What follows is a table of mean nearest-neighbour distance, maximum zone-centre phonon frequency without LO shift and transverse speed of sound for 16 crystals that contain magnesium, computed with PET-OMAD-S in UPET 0.3.1.

| crystal | mean nearest-neighbour distance (Å) | max. phonon at Γ, no LO shift (cm⁻¹) | transverse speed of sound (km/s) |
|---|---|---|---|
| KMgH3 (cubic perovskite) | 2.153 | 1217.9 | 4.3 |
| MgCu2N2 (P-3m1) | 2.019 | 451.1 | 2.8 |
| Mg3TeS2 (P3m1) | 2.496 | 366.3 | 2.3 |
| Mg5Se4S (I-4m2) | 2.536 | 349.2 | 2.1 |
| MgCuS2 (C2/m) | 2.356 | 317.3 | 2.8 |
| MgPt (WC type) | 2.698 | 306.5 | 1.5 |
| MgSnAs2 (I-42d) | 2.616 | 280.4 | 2.2 |
| MgCd4Te3Se2 (Imm2) | 2.720 | 276.9 | 1.6 |
| Mg3Cd5Te8 (Cm) | 2.796 | 257.8 | 1.5 |
| Y3Mg2Zn (P-3m1) | 3.150 | 238.9 | 2.4 |
| RbMgBi (P4/nmm) | 3.242 | 232.8 | 1.5 |
| MgPb4TeSe4 (R3m) | 2.969 | 221.9 | 1.7 |
| MgPb4Te2Se3 (R3m) | 3.024 | 217.2 | 1.7 |
| MgSn2Br6 (P-31m) | 2.750 | 204.0 | 1.6 |
| MgPdBi (half-Heusler) | 2.779 | 202.7 | 1.7 |
| MgAuSb (half-Heusler) | 2.794 | 196.9 | 1.6 |

By and large, the mean nearest-neighbour distance is smaller for crystals whose maximum zone-centre phonon frequency without LO shift is higher. An exception shows up with Y3Mg2Zn, whose maximum zone-centre phonon frequency without LO shift of 238.9 cm⁻¹ is higher than that of MgPdBi (202.7 cm⁻¹). Its mean nearest-neighbour distance, 3.150 Å, is nonetheless larger than the 2.779 Å of MgPdBi. The largest mean nearest-neighbour distance in the table belongs to RbMgBi at 3.242 Å, and the smallest to MgCu2N2 at 2.019 Å.